# Calculated volume per atom, density of states near the Fermi level and formation energy, crystals that contain niobium

This table holds volume per atom, density of states near the Fermi level and formation energy of 8 crystals that contain niobium. None of it is measured. I calculated everything with PBEsol in ABINIT 10.8.3.

```
crystal           volume per atom (Å³)  DOS within 0.2 eV of the Fermi level (states/eV per atom)  formation energy (eV/atom)
TaNbW2 (Pmmm)                    16.49                                                      0.715                     -0.0620
TiNbRuMo (F-43m)                 15.25                                                      0.751                     -0.3534
Nb3C2 (P6_3/mmc)                 13.10                                                      0.669                     -0.4175
K2NbRuO6 (Fm-3m)                 12.00                                                      0.517                     -1.9416
Ta3NbC4 (Cmmm)                   10.97                                                      0.323                     -0.6667
Ta3NbC4 (P4/mmm)                 10.96                                                      0.308                     -0.6844
Nb5C2N3 (P-6m2)                  10.90                                                      0.438                     -0.9444
TaNbN2 (P-3m1)                   10.44                                                      0.185                     -1.3284
```

Of all entries, TaNbW2 has the highest formation energy (-0.0620 eV/atom) and K2NbRuO6 the lowest (-1.9416 eV/atom). Where the formation energy is higher, the volume per atom is mostly larger as well. Ta3NbC4 (P4/mmm) and K2NbRuO6 go against this. Ta3NbC4 (P4/mmm) has the higher formation energy (-0.6844 eV/atom against -1.9416 eV/atom), yet its volume per atom is smaller: 10.96 Å³ against 12.00 Å³.